Calculated formation energy, density of states near the Fermi level, volume per atom and density of crystals of four elements

Below are 7 crystals of four elements with their formation energy, density of states near the Fermi level, volume per atom and density. The values come from optB88-vdW calculations in SIESTA.

```
crystal,structure,formation energy (eV/atom),DOS within 0.2 eV of the Fermi level (states/eV per atom),volume per atom (Å³),density (g/cm³)
FeCoNiPt,Pmmm,-0.13,0.740,12.4,12.300
TaGaNi3Cu3,Pmmm,-0.03,0.950,12.6,10.149
ZnCdSn2O4,P4/mmm,-1.12,0.182,14.6,6.826
LiMgPdSn,F-43m,-0.59,0.277,17.5,6.099
KTa2AgS6,Cmmm,-1.05,0.256,21.1,5.511
TaSi4Ge2C3,R3m,0.11,0.322,14.8,5.341
ZrTi2VSi4,Cmmm,-0.41,0.630,15.5,4.696
```

Where the density of states near the Fermi level is higher, the formation energy is mostly higher too. Compare FeCoNiPt with TaSi4Ge2C3: the density of states near the Fermi level is 0.740 states/eV per atom and 0.322 states/eV per atom respectively, so FeCoNiPt has the higher density of states near the Fermi level, yet its formation energy is lower (−0.13 eV/atom against 0.11 eV/atom). The extremes of density of states near the Fermi level are TaGaNi3Cu3 with 0.950 states/eV per atom and ZnCdSn2O4 with 0.182 states/eV per atom. Calculations of this kind do not show whether all of these crystals can be made, and some exist only on paper.